We start from a table of 8 crystals of space group R3m that contain antimony. For each one it gives the formation energy and lattice parameter a, as calculated with optB86b-vdW in VASP.

```
crystal,formation energy (eV/atom),a (Å)
GaBSbAs,0.08,3.87
GeSb2Se4,-0.26,4.02
SnBiSbSe4,-0.38,4.14
GeSb2Te2Se2,-0.18,4.16
AlGaSbAs,-0.21,4.22
GaInSbAs,-0.08,4.35
SnBiSbTe4,-0.22,4.40
BiSb,0.00,4.47
```

Of the crystals in the table, BiSb has the largest lattice parameter a, 4.47 Å, and GaBSbAs the smallest, 3.87 Å. If we sort the crystals by formation energy, the lattice parameter a goes up and down without a clear pattern. Averaged over the 3 crystals that contain bismuth, the lattice parameter a is 4.34 Å, against 4.12 Å for the remaining crystals.